# Calculated formation energy and band gap of crystals that contain phosphorus

Calculated values of the formation energy and band gap follow for 12 crystals that contain phosphorus. The method is r2SCAN, and the program is the unnamed code. Unlike the other columns, the mean atomic mass is fixed by the chemical formula.

| crystal | structure | formation energy (eV/atom) | band gap (eV) | mean atomic mass (u) |
|---|---|---|---|---|
| Al5InPN5 | P3m1 | -1.0588 | 0.00 | 29 |
| Ca3Ag3SbP2 | P-62m | -0.8280 | 0.00 | 70 |
| Al3InAsP3 | Pmm2 | -0.6142 | 1.72 | 45 |
| Cs4CdAsP | R3m | -0.5155 | 0.92 | 107 |
| Ga7As6P | R3m | -0.4631 | 1.09 | 69 |
| Al5Ga3As4P4 | Cm | -0.3590 | 0.71 | 48 |
| Ga3Sb2P | Imm2 | -0.2904 | 0.51 | 81 |
| Ga2SbP | F-43m | -0.2888 | 0.00 | 73 |
| InP | R-3m | -0.2484 | 0.82 | 73 |
| GaIn7Sb7P | Cm | -0.2359 | 0.00 | 110 |
| AlB3As2P2 | R3m | -0.1437 | 0.00 | 34 |
| Cu3P | ReO3 type | 0.2623 | 0.59 | 55 |

Between the band gap and the formation energy there is no clear relation in this data. Mean band gap: 0.89 eV for the 5 crystals that contain arsenic, 0.27 eV for the rest.